Results for crystals that contain hafnium: effective electron mass, volume per atom and density

This entry records effective electron mass, volume per atom and density of 13 crystals that contain hafnium. The values were calculated with PBEsol, using VASP. Whether every crystal listed here can actually be made was not established by these calculations. Some are known only as calculated structures.

```
crystal                electron mass (mₑ)  volume per atom (Å³)  density (g/cm³)
Hf3GeO8 (Amm2)                      0.600                10.647              9.6
Hf3SiO8 (Amm2)                      0.754                10.476              9.1
SrHf2PbO6 (Pmm2)                    0.672                13.898              8.9
Zr2HfSnO8 (I-4)                     0.904                11.175              7.5
Ba2SrHf2TiO9 (Cmmm)                 0.727                13.484              7.5
Hf3TiO8 (C222)                      0.900                13.160              7.5
HfZnGa2N4 (I-42m)                   0.361                12.282              7.4
ZrHfO4 (Pmmm)                       0.754                12.534              7.4
KLaHfSnO6 (P4/mmm)                  0.469                13.490              7.0
Ba2Sr2Zr3HfO12 (P4mm)               0.478                14.321              6.3
Sr3HfTi2O9 (P-3m1)                  0.590                12.438              6.1
Y2HfSiO7 (Cm)                       0.475                14.359              5.2
HfSiGe2O8 (P3m1)                    0.533                21.893              3.0
```

On the whole, a higher density went with a smaller volume per atom in this table. SrHf2PbO6 and Sr3HfTi2O9 did not fit the tendency. SrHf2PbO6 had the higher density, 8.9 g/cm³ against 6.1 g/cm³, and still the larger volume per atom, 13.898 Å³ against 12.438 Å³. Compared with Sr3HfTi2O9, the crystal SrHf2PbO6 had the larger volume per atom and still the higher density. This followed from density being mean atomic mass over volume per atom: the atoms of SrHf2PbO6 averaged 74.8 u and those of Sr3HfTi2O9 45.4 u. In density, the table spanned 3.0 g/cm³ (HfSiGe2O8) to 9.6 g/cm³ (Hf3GeO8). Of the crystals listed, 3 contain silicon. Their mean density was 5.8 g/cm³, that of the others 7.5 g/cm³.